Here we collect 11 crystals that contain palladium and their formation energy, product of resistivity and mean free path and basal-plane Drude plasma energy. Every value was calculated with r2SCAN, using the unnamed plane-wave code.

```
crystal            formation energy (eV/atom)  resistivity × mean free path (×10⁻¹⁶ Ω m²)  basal-plane Drude plasma energy (eV)
SrPdAs (P6_3/mmc)                       -1.09                                      16.276                                  5.66
CoPdO2 (R-3m)                           -1.08                                      23.241                                  4.62
CaPd2P2 (I4/mmm)                        -0.93                                      13.275                                  4.45
HfPdRuSi2 (I-4m2)                       -0.73                                      12.926                                  4.26
Hf2Al3Pd (R-3m)                         -0.68                                      14.747                                  3.59
InCuPd2 (I4/mmm)                        -0.45                                      11.107                                  6.15
CaPd5 (P6/mmm)                          -0.38                                       9.376                                  4.66
InAu2Pd (P4/mmm)                        -0.31                                       9.611                                  7.06
NiPdSi4 (P4/mmm)                        -0.23                                      13.553                                  5.24
In2Ni3Pd (P-6m2)                        -0.09                                      11.929                                  3.99
Pd3Pt (P-6m2)                            0.03                                       4.887                                  6.91
```

There is a rough trend that the formation energy is lower where the product of resistivity and mean free path is larger. The trend breaks for NiPdSi4 and InCuPd2. NiPdSi4 has a product of resistivity and mean free path of 13.553 ×10⁻¹⁶ Ω m² and InCuPd2 one of 11.107 ×10⁻¹⁶ Ω m², yet the formation energy is -0.23 eV/atom for NiPdSi4 and -0.45 eV/atom for InCuPd2, so higher for NiPdSi4. The formation energy ranges from -1.09 eV/atom for SrPdAs up to 0.03 eV/atom for Pd3Pt.